Electron affinity, band gap and ionisation energy for a set of films with (11-20) faces

Here we present electron affinity, band gap and ionisation energy for 13 films with (11-20) faces, all calculated with revTPSS in VASP 6.6.1. Before the calculations, the structures were relaxed using PBEsol.

```
crystal           crystal structure                    film  electron affinity (eV)  band gap (eV)  ionisation energy (eV)
Ga5As2P3(11-20)                 R3m                   5.9 Å                     5.0           0.25                   5.218
AlGaInAs3(11-20)               P3m1                   6.2 Å                     4.8           0.33                   5.130
SnPbSeS(11-20)                  R3m                   6.3 Å                     3.9           0.33                   4.190
Al2AsP(11-20)                   R3m                   5.9 Å                     5.2           0.34                   5.508
PbS(11-20)                NiAs type                  12.2 Å                     3.6           0.66                   4.282
Na4HgP2(11-20)                 R-3m                   7.5 Å                     2.8           0.68                   3.473
GaInSb2(11-20)                    –  9 Å, Sb at the surface                     3.8           0.95                   4.775
Ga5As4P(11-20)                  R3m                   7.9 Å                     4.0           0.99                   5.042
Sn2TeSe(11-20)                 R-3m                   4.3 Å                     3.7           1.13                   4.785
SnPbSe2(11-20)                 R-3m                   4.3 Å                     3.3           1.35                   4.665
CaSb2O6(11-20)                P-31m                   5.3 Å                     5.2           2.10                   7.319
CsRbH2(11-20)                  R-3m                  10.7 Å                     0.7           2.50                   3.160
Mg2BrCl3(11-20)               P-6m2                  10.8 Å                     3.3           3.44                   6.691
```

For the 4 crystals that contain arsenic, the electron affinity averages 4.8 eV. The other crystals average 3.4 eV. As a general tendency, the electron affinity is larger in crystals whose ionisation energy is higher. Mg2BrCl3(11-20) and SnPbSeS(11-20) go against this trend: Mg2BrCl3(11-20) has the higher ionisation energy of the two (6.691 eV against 4.190 eV), yet its electron affinity is smaller (3.3 eV against 3.9 eV).